Crystals that contain barium: Poisson's ratio and effective hole mass

The 9 crystals that contain barium in the table come with their Poisson's ratio and effective hole mass. These are PBEsol results from Quantum ESPRESSO 7.5.

```
crystal           structure  Poisson's ratio  hole mass (mₑ)
BaSe              rock salt           0.2623            0.45
Ba3MgS4               Pm-3m           0.2677            0.46
CsBaH3     cubic perovskite           0.2575            0.67
BaSr3Cl8              Pm-3m           0.3299            1.05
BaCl2              fluorite           0.3262            1.13
BaTiO3     cubic perovskite           0.2341            1.13
Ba2TaAlO6             Fm-3m           0.2474            1.15
Ba4S3O                Pm-3m           0.2636            1.18
Ba2CaB2O6              R-3m           0.3953            1.49
```

The effective hole mass ranges from 0.45 mₑ for BaSe to 1.49 mₑ for Ba2CaB2O6. Knowing the effective hole mass tells little about the Poisson's ratio here. Among the entries, 4 contain oxygen. Their effective hole mass averages 1.24 mₑ, while the other crystals average 0.75 mₑ.